Crystals of space group R32: minimum direct gaps

For 10 crystals of space group R32, the minimum direct gaps were calculated with LAK, using VASP 6.6.1. The results are given in the following table. The crystal structures had been relaxed beforehand with PBE. The column for the mean atomic mass was determined by the formula of each compound, not by the calculations.

```
crystal    mean atomic mass (u)  minimum direct gap (eV)
SrSnBi2O6                 72.03                      1.1
SrAl2SnO6                 35.63                      1.3
SrSc2SnO6                 39.22                      2.0
SrLa2SnO6                 58.01                      2.1
YAl5N6                    25.65                      3.0
LaAl2BiO6                 49.78                      3.5
ScAl5N6                   21.99                      3.8
SrZrAl2O6                 32.88                      4.0
CaZrAl2O6                 28.13                      4.3
ScAlO3                    23.99                      5.2
```

A tendency was apparent for the mean atomic mass to be lower in crystals whose minimum direct gap was larger. This did not hold for SrLa2SnO6 and SrAl2SnO6. The minimum direct gap of SrLa2SnO6, 2.1 eV, exceeded that of SrAl2SnO6, 1.3 eV, but the mean atomic mass of SrLa2SnO6 was higher, at 58.01 u against 35.63 u. A further exception was SrZrAl2O6, which had a larger minimum direct gap than YAl5N6 (4.0 eV against 3.0 eV), yet its mean atomic mass of 32.88 u was higher than that of YAl5N6, at 25.65 u. For the rest of the table the mean minimum direct gap was 4.0 eV, whereas for the 4 crystals that contain tin it was 1.6 eV. The minimum direct gap was largest for ScAlO3, at 5.2 eV, and smallest for SrSnBi2O6, at 1.1 eV.